## Table of lattice parameter b, Young's modulus, lattice parameter c and formation energy for crystals of space group P2_1/m that contain palladium

We calculated the lattice parameter b, Young's modulus, lattice parameter c and formation energy of 6 crystals of space group P2_1/m that contain palladium with SevenNet-l3i5, using SevenNet 0.13.0, and the results are given below.

```
crystal,b (Å),Young's modulus (GPa),c (Å),formation energy (eV/atom)
NiPdSi2,3.4239,94.4,5.91,-0.50
PdIrSi2,3.4645,106.5,6.18,-0.63
PdPtSi2,3.5573,95.1,6.10,-0.61
VCo2PdSi2,3.5879,161.6,6.95,-0.57
Ni3Pd,3.6581,166.8,5.71,0.02
In2NiPd,4.3271,60.5,6.07,-0.30
```

The Young's modulus ranged from 60.5 GPa for In2NiPd to 166.8 GPa for Ni3Pd. No clear relation between Young's modulus and lattice parameter c showed up in this table.